Calculated maximum gap near the Fermi level and substitution energy of bismuth-doped crystals

Here we compare 12 bismuth-doped crystals. For each, the table gives the maximum gap near the Fermi level and substitution energy. These were calculated with PBE+D3(BJ), using GPAW.

| crystal | crystal structure | defect | max. gap near the Fermi level (eV) | substitution energy (eV) |
|---|---|---|---|---|
| PtSnS4 | P3m1 | Bi-doped, cell of 36 atoms | 0.37 | 1.32 |
| SbSeI | Pnma | Bi-doped, cell of 24 atoms | 0.65 | 1.41 |
| InSe | P6_3/mmc | Bi-doped, cell of 32 atoms | 0.21 | 2.03 |
| WMoSe2S2 | P3m1 | Bi-doped, cell of 36 atoms | 0.41 | 2.05 |
| WMo3Se7S | P3m1 | Bi-doped, cell of 36 atoms | 0.26 | 2.08 |
| WTeSe | P-6m2 | Bi-doped, cell of 24 atoms | 0.59 | 2.21 |
| HfSeS | P-3m1 | Bi-doped, cell of 36 atoms | 0.20 | 4.07 |
| WMoSe4 | P-6m2 | Bi-doped, +2.4% biaxial strain in the (0001) plane, cell of 24 atoms | 0.38 | 4.77 |
| ZrHfS4 | C2/m | Bi-doped, cell of 36 atoms | 0.82 | 4.83 |
| ZrPtS4 | P3m1 | Bi-doped, cell of 24 atoms | 0.68 | 4.90 |
| MoSeS | P-6m2 | Bi-doped, cell of 24 atoms | 0.33 | 5.28 |
| W2SeS3 | P3m1 | Bi-doped, cell of 24 atoms | 0.31 | 5.75 |

For these crystals, the substitution energy and the maximum gap near the Fermi level appear unrelated. Bi-doped WMoSe4 and Bi-doped ZrHfS4 are a useful pair. They share nearly the same substitution energy (4.77 eV and 4.83 eV). Yet their maximum gap near the Fermi level is clearly different (0.38 eV and 0.82 eV). We treat only neutral defects. The energies assume atoms come from or go to the pure elements.